Calculated maximum gap near the Fermi level and distance to the site's neighbours of point defects in crystals that contain molybdenum

Calculated with PBE+D3(BJ) in VASP 6.6.1, the maximum gap near the Fermi level and distance to the site's neighbours of 13 point defects in crystals that contain molybdenum are set out below.

| crystal | crystal structure | defect | max. gap near the Fermi level (eV) | mean distance to neighbours (Å) |
|---|---|---|---|---|
| WMo3S8 | Pmm2 | Re-doped, cell of 24 atoms | 0.620 | 2.39 |
| W3MoSe5S3 | P3m1 | Cl-doped, cell of 36 atoms | 0.561 | 2.48 |
| WMoSe2S2 | P3m1 | I-doped, +1.5% biaxial strain in the (0001) plane, cell of 24 atoms | 0.547 | 2.76 |
| MoS2 | P6_3/mmc | 6.25% As | 0.510 | 2.53 |
| WMoSe4 | P-6m2 | P-doped, −1.6% biaxial strain in the (0001) plane, cell of 24 atoms | 0.498 | 2.39 |
| Mo2TeSe3 | P3m1 | Al-doped, cell of 24 atoms | 0.494 | 2.55 |
| WMoSeS3 | P3m1 | 16.7% Bi | 0.484 | 2.96 |
| WMoS4 | P-6m2 | Nb-doped, cell of 24 atoms | 0.475 | 2.43 |
| Mo2SeS3 | Cm | 25% Ta | 0.395 | 2.48 |
| Mo4Se5S3 | Pm | 10% As | 0.390 | 2.53 |
| MoSeS | P3m1 | 8.33% V | 0.268 | 2.36 |
| Mo2TeSe2S | P3m1 | As-doped, cell of 24 atoms | 0.261 | 2.52 |
| WMoTe2Se2 | Imm2 | 12.5% P | 0.232 | 2.41 |

The distance to the site's neighbours ranges from 2.36 Å for MoSeS with 8.33% V to 2.96 Å for WMoSeS3 with 16.7% Bi. Judged from this table, maximum gap near the Fermi level and distance to the site's neighbours are not related in any obvious manner.